We start from 12 point defects in crystals that contain oxygen. For each of them the table gives the distance to the site's neighbours and change in volume per atom, calculated at the LDA level with SIESTA.

\begin{tabular}{lrrrr}
\hline
crystal & crystal structure & defect & mean distance to neighbours (Å) & change in volume (\%) \\
\hline
ScTaSi2O8 & I-4m2 & 16.7\% Al & 1.720 & 1.255 \\
MgZnO2 & P3m1 & 11.1\% Al & 1.796 & 0.003 \\
NaCaBO3 & C2/c & 5.56\% Cl & 1.931 & 10.404 \\
WO3 & Pmmn & Nb-doped, −1\% biaxial strain in the (100) plane, cell of 32 atoms & 1.954 & 0.799 \\
Ru3WO8 & R-3 & 6.25\% F & 2.062 & 0.785 \\
SnO & P4/nmm & 25\% Ga, +2.4\% biaxial strain in the (001) plane & 2.075 & -2.876 \\
RuWO5 & Amm2 & 20\% F & 2.076 & 3.001 \\
WSeO & P-6m2 & 25\% Nb & 2.102 & 0.410 \\
Mg4GeSnO8 & P3m1 & Zn-doped, cell of 28 atoms & 2.186 & -0.351 \\
NaRhO2 & R-3m & 25\% Ca & 2.333 & 1.905 \\
BaSnO3 & cubic perovskite & 8.33\% S & 2.352 & 6.887 \\
Bi2BrClO2 & P4mm & Pb-doped, cell of 24 atoms & 2.359 & 0.400 \\
\hline
\end{tabular}

Of the crystals in the table, Pb-doped Bi2BrClO2 has the largest distance to the site's neighbours, 2.359 Å, and ScTaSi2O8 with 16.7% Al has the smallest, 1.720 Å. Sorting the crystals by distance to the site's neighbours does not bring any order into the change in volume per atom. Compare NaCaBO3 with 5.56% Cl and Nb-doped WO3. The distance to the site's neighbours hardly differs (1.931 Å against 1.954 Å), while the change in volume per atom differs clearly (10.404 % against 0.799 %).